Table of density of states near the Fermi level and Fermi velocity for crystals of space group Immm

We calculate the density of states near the Fermi level and Fermi velocity of 11 crystals of space group Immm. We use WC and run the calculations in FLEUR. The table below shows the results. The geometries are those relaxed with PBEsol, not with the method used for the values. The formula fixes the mean atomic mass. The calculations do not produce it.

```
crystal  mean atomic mass (u)  DOS within 0.2 eV of the Fermi level (states/eV per atom)  mean Fermi velocity (×10⁵ m/s)
VPd2                       88                                                      0.820                            4.05
VCu2                       59                                                      0.696                            2.70
Ni2Pd                      75                                                      1.595                            2.51
VNi2                       56                                                      0.849                            3.51
TiNbSi2                    49                                                      0.485                            5.44
NiCu2                      62                                                      0.578                            4.59
VPt2                      147                                                      0.677                            4.70
PdPt2                     166                                                      1.827                            3.28
HfSi2                      78                                                      0.564                            5.76
TiSi2                      35                                                      0.460                            5.92
GaBSbAs                    69                                                      0.415                            9.41
```

The table shows a trend. The density of states near the Fermi level is usually lower in crystals whose Fermi velocity is higher. VCu2 has a Fermi velocity of 2.70 ×10⁵ m/s and a density of states near the Fermi level of 0.696 states/eV per atom. VNi2 has a higher Fermi velocity, 3.51 ×10⁵ m/s. Its density of states near the Fermi level, 0.849 states/eV per atom, is nonetheless higher. This pair goes against the trend. Ni2Pd shows the lowest Fermi velocity, 2.51 ×10⁵ m/s. GaBSbAs shows the highest, 9.41 ×10⁵ m/s.